Computed minimum optical phonon frequency and estimated Vickers hardness for crystals of space group R3m that contain arsenic

Calculations with PET-MAD-S 1.6 in UPET 0.3.1 provided the minimum optical phonon frequency and estimated Vickers hardness of the 9 crystals of space group R3m that contain arsenic listed here.

| crystal | min. optical phonon at Γ (cm⁻¹) | estimated Vickers hardness (GPa) |
|---|---|---|
| GaBSbAs | 76 | 8.80 |
| Al5As2P3 | 62 | 6.68 |
| Al7As6P | 42 | 6.12 |
| Al3Ga4As7 | 36 | 6.04 |
| Ga7Sb5As2 | 29 | 4.94 |
| GaIn4As2P3 | 34 | 4.54 |
| Ga2In2SbAs3 | 38 | 4.37 |
| GaIn4As2N3 | 27 | 4.28 |
| GaIn6As5P2 | 26 | 4.10 |

Crystals with a higher minimum optical phonon frequency mostly have a higher estimated Vickers hardness as well. Ga2In2SbAs3 does not follow this tendency: its minimum optical phonon frequency is higher than that of Ga7Sb5As2 (38 cm⁻¹ compared with 29 cm⁻¹), yet its estimated Vickers hardness is lower (4.37 GPa compared with 4.94 GPa).